**Point defects in crystals that contain sulfur: density of states near the Fermi level and defect formation energy**

The entries in the table are the density of states near the Fermi level and defect formation energy of 14 point defects in crystals that contain sulfur, computed with PBE+D3(BJ) in GPAW.

```json
[
  {"crystal": "TiMo3S8", "crystal structure": "P-6m2", "defect": "S interstitial, cell of 37 atoms", "DOS within 0.4 eV of the Fermi level (states/eV per atom)": 0.2, "defect formation energy (eV)": 1.7},
  {"crystal": "HfPtSe3S", "crystal structure": "P3m1", "defect": "Pt-on-Hf antisite, cell of 24 atoms", "DOS within 0.4 eV of the Fermi level (states/eV per atom)": 0.2, "defect formation energy (eV)": 4.2},
  {"crystal": "NbWSe2S2", "crystal structure": "P3m1", "defect": "Nb vacancy, cell of 23 atoms", "DOS within 0.4 eV of the Fermi level (states/eV per atom)": 0.3, "defect formation energy (eV)": 4.7},
  {"crystal": "VMoTe2S2", "crystal structure": "P3m1", "defect": "H interstitial, cell of 25 atoms", "DOS within 0.4 eV of the Fermi level (states/eV per atom)": 0.3, "defect formation energy (eV)": -0.2},
  {"crystal": "Mo2Sn2SeS7", "crystal structure": "Pm", "defect": "Se-on-Mo antisite (next to 6 S), cell of 24 atoms", "DOS within 0.4 eV of the Fermi level (states/eV per atom)": 0.3, "defect formation energy (eV)": 3.3},
  {"crystal": "TiNbSnS6", "crystal structure": "P3m1", "defect": "Ti-on-Sn antisite, cell of 36 atoms", "DOS within 0.4 eV of the Fermi level (states/eV per atom)": 0.3, "defect formation energy (eV)": -2.3},
  {"crystal": "NbSnS4", "crystal structure": "P-3m1", "defect": "Sn vacancy, cell of 23 atoms", "DOS within 0.4 eV of the Fermi level (states/eV per atom)": 0.3, "defect formation energy (eV)": 3.3},
  {"crystal": "Pt4Te4Se3S", "crystal structure": "P3m1", "defect": "Se-on-Pt antisite (site 1 of 4), cell of 36 atoms", "DOS within 0.4 eV of the Fermi level (states/eV per atom)": 0.4, "defect formation energy (eV)": 1.4},
  {"crystal": "TaWS4", "crystal structure": "P-3m1", "defect": "W vacancy, cell of 35 atoms", "DOS within 0.4 eV of the Fermi level (states/eV per atom)": 0.4, "defect formation energy (eV)": 5.8},
  {"crystal": "NbWMo2S8", "crystal structure": "Pmm2", "defect": "S-on-Mo antisite (site 1 of 2), cell of 24 atoms", "DOS within 0.4 eV of the Fermi level (states/eV per atom)": 0.4, "defect formation energy (eV)": 5.6},
  {"crystal": "Sn2Te2SeS", "crystal structure": "P3m1", "defect": "Te vacancy (site 1 of 2), cell of 23 atoms", "DOS within 0.4 eV of the Fermi level (states/eV per atom)": 0.4, "defect formation energy (eV)": 0.7},
  {"crystal": "HfTiSe2S2", "crystal structure": "P2/m", "defect": "Ti interstitial, cell of 25 atoms", "DOS within 0.4 eV of the Fermi level (states/eV per atom)": 0.4, "defect formation energy (eV)": -2.0},
  {"crystal": "ZrSnTe2S2", "crystal structure": "P3m1", "defect": "Sn-on-S antisite (next to 3 Zr), cell of 24 atoms", "DOS within 0.4 eV of the Fermi level (states/eV per atom)": 0.5, "defect formation energy (eV)": 2.7},
  {"crystal": "HfTeS", "crystal structure": "P-6m2", "defect": "Te vacancy, cell of 23 atoms", "DOS within 0.4 eV of the Fermi level (states/eV per atom)": 0.6, "defect formation energy (eV)": 1.9}
]
```

Between the density of states near the Fermi level and the defect formation energy there is no clear relation in this table.

We treat the defects as neutral and give their energies for the exchange of atoms with the pure elements.